The values below are mean nearest-neighbour distance and density of 11 crystals that contain silicon, computed with rigid-ion Morse as implemented in LAMMPS 22 Jul 2025.

| crystal | structure | mean nearest-neighbour distance (Å) | density (g/cm³) |
|---|---|---|---|
| SiO2 | Fd-3m | 1.606 | 1.955 |
| Li2ZnSiGeO6 | P2 | 1.725 | 3.040 |
| Si3GeO8 | P3m1 | 1.614 | 2.198 |
| SiGe3O8 | Cmmm | 1.859 | 5.662 |
| ZrSiO4 | P4/nbm | 1.752 | 5.143 |
| ZrSiGeO6 | P2 | 1.685 | 2.802 |
| Si3GeO8 | Pmm2 | 1.823 | 4.573 |
| SiO2 | C222_1 | 1.599 | 2.191 |
| SiO2 | I4/mmm | 1.605 | 1.884 |
| ZrSiO4 | P2_1/c | 1.828 | 4.852 |
| SnSiO4 | C2/c | 1.707 | 3.171 |

Where the density is higher, the mean nearest-neighbour distance is usually larger too. The tendency does not hold for ZrSiO4 (P4/nbm) and Si3GeO8 (Pmm2). With 5.143 g/cm³ against 4.573 g/cm³, ZrSiO4 (P4/nbm) leads in density, while its mean nearest-neighbour distance of 1.752 Å is smaller than the 1.823 Å of Si3GeO8 (Pmm2). The mean nearest-neighbour distance ranges from 1.599 Å for SiO2 (C222_1) to 1.859 Å for SiGe3O8.